This table gives calculated values of the formation energy and band gap for 21 crystals that contain lead. All values come from TPSS calculations run in VASP.

| crystal | structure | formation energy (eV/atom) | band gap (eV) |
|---|---|---|---|
| GePb5C4 | Imm2 | 1.255 | 0.000 |
| SiPb3 | R3m | 0.500 | 0.000 |
| IrPb | P6/mmm | 0.352 | 0.000 |
| AgPb3 | Cu3Au type | 0.088 | 0.000 |
| Ag3Pb | Cu3Au type | 0.085 | 0.000 |
| CdPbTe2 | R-3m | -0.340 | 0.000 |
| PbSeS | Ima2 | -0.355 | 0.000 |
| Pb2Se3S | Fmm2 | -0.369 | 0.000 |
| PbSe2 | I4/mcm | -0.390 | 0.000 |
| Sn3PbSe4 | Pm-3m | -0.506 | 0.000 |
| Cd2SnPb2S5 | R3m | -0.530 | 0.728 |
| CdPbS2 | R-3m | -0.551 | 1.043 |
| SnPb3Se4 | Pm-3m | -0.552 | 0.000 |
| Pb4Se3S | Pm-3m | -0.580 | 0.290 |
| Ca2SnPbO6 | P4/mmm | -1.854 | 0.000 |
| ScNbPb2O6 | Amm2 | -2.305 | 2.497 |
| ScNbPb2O6 | Pmm2 | -2.338 | 2.432 |
| PbTiO3 | cubic perovskite | -2.375 | 1.640 |
| ScTaPb2O6 | Fm-3m | -2.398 | 2.595 |
| Ca2HfPbO6 | P4/mmm | -2.413 | 1.000 |
| CaTi2PbO6 | I-42m | -2.779 | 1.888 |

In most cases, the crystals whose band gap is larger are those whose formation energy is lower. One exception is Cd2SnPb2S5, whose band gap of 0.728 eV is larger than the 0.000 eV of Ca2SnPbO6, whilst its formation energy, -0.530 eV/atom, is higher than -1.854 eV/atom. A further exception appears when ScNbPb2O6 (Amm2) is compared with Ca2HfPbO6. The band gap of ScNbPb2O6 (Amm2) is larger, at 2.497 eV versus 1.000 eV, while the formation energy of ScNbPb2O6 (Amm2) is higher, at -2.305 eV/atom versus -2.413 eV/atom. The formation energy ranges from -2.779 eV/atom for CaTi2PbO6 to 1.255 eV/atom for GePb5C4. On average, the formation energy is -2.352 eV/atom for the 7 crystals that contain oxygen. For the remaining crystals it is -0.135 eV/atom.

The calculations say nothing about whether each of these crystals can be made. Some of them have so far existed only on paper.